This table gives calculated density and minimum direct gap for 13 crystals of space group R32 that contain oxygen. The calculations used PBEsol and were run in VASP.

```
crystal,density (g/cm³),minimum direct gap (eV)
SnPbO3,8.356,1.403
LiTa2AgO6,8.350,1.934
AlBiO3,7.760,1.189
SrTiBi2O6,6.691,0.628
BaLa2HfO6,6.618,2.281
BaY2HfO6,6.540,2.633
BaSc2HfO6,6.440,2.807
CrGaO3,5.864,1.673
YScO3,4.686,4.417
LiP2HO6,4.085,3.377
Al2PbB2O7,3.856,4.615
KZn2BO3F2,3.078,3.830
KZn2BCl2O3,2.699,4.183
```

Of the crystals listed, Al2PbB2O7 has the largest minimum direct gap, at 4.615 eV, and SrTiBi2O6 has the smallest, at 0.628 eV. Crystals with a larger minimum direct gap generally have a lower density. The tendency does not hold for SnPbO3 and SrTiBi2O6: SnPbO3 has the larger minimum direct gap of the two, 1.403 eV against 0.628 eV, but its density, 8.356 g/cm³, is higher than that of SrTiBi2O6, 6.691 g/cm³. Such calculations leave open whether all the crystals listed can be made, and some exist only as theoretical structures.